Entries: 14 crystals of three elements. Columns: minimum direct gaps, as calculated with optB88-vdW in VASP 6.6.1. The crystal structures had been relaxed with r2SCAN before these calculations. Only the mean atomic mass is not computed here. It is derived from the formula.

```
crystal          mean atomic mass (u)  minimum direct gap (eV)
Si2BP (I-42d)                    24.5                    0.486
SnSiO4 (P321)                    35.1                    2.313
LaInSe3 (Pnma)                   98.1                    0.887
ZrHf3O8 (Amm2)                   62.9                    4.533
LaLuSe3 (Pnma)                  110.2                    1.767
ZrGeO4 (I4_1/a)                  38.0                    4.157
Cs2GeF6 (Fm-3m)                  50.3                    6.337
BSi2As (I-42d)                   35.5                    0.171
YTaO4 (P2/c)                     55.6                    4.478
Lu2Si2O7 (C2/m)                  47.1                    4.737
SiGeO4 (P321)                    27.5                    3.908
SiGeO4 (P-6m2)                   27.5                    4.202
Y2Si2O7 (C2/m)                   31.5                    4.853
Hf3TiO8 (P-4m2)                  59.3                    2.340
```

The mean atomic mass and the minimum direct gap show no clear relation in this table. The 9 crystals that contain oxygen have a mean minimum direct gap of 3.947 eV. The others average 1.930 eV. The minimum direct gap ranges from 0.171 eV for BSi2As to 6.337 eV for Cs2GeF6.